## Calculated distance to the site's neighbours and change in volume per atom of point defects in crystals that contain oxygen

For 6 point defects in crystals that contain oxygen we compute the distance to the site's neighbours and change in volume per atom with PET-OMat-S+D3(BJ) in UPET 0.3.1. The table gives the values.

```
crystal  crystal structure                                           defect  mean distance to neighbours (Å)  change in volume (%)
LiTaO3                 R3c                       Cd-doped, cell of 40 atoms                            2.326                   2.6
BaO2                  Pnma                        F-doped, cell of 24 atoms                            2.539                   7.4
GaAgO2              Pna2_1                       Zn-doped, cell of 32 atoms                            1.965                  −0.2
MgZnO2                  Cm  25% Li, −2% biaxial strain in the (10-10) plane                            1.968                  −1.3
LuAlO3                 R3c                                         12.5% Cd                            2.204                   6.5
BaCO3                 C2/m                                          16.7% B                            1.385                   1.0
```

F-doped BaO2 has the largest distance to the site's neighbours in the table (2.539 Å), and BaCO3 with 16.7% B has the smallest distance to the site's neighbours (1.385 Å). In most cases a larger change in volume per atom comes with a larger distance to the site's neighbours. A comparison of BaCO3 with 16.7% B and MgZnO2 with 25% Li runs against this tendency. BaCO3 with 16.7% B has the larger change in volume per atom of the two (1.0 % against −1.3 %), while its distance to the site's neighbours (1.385 Å) is smaller than that of MgZnO2 with 25% Li (1.968 Å).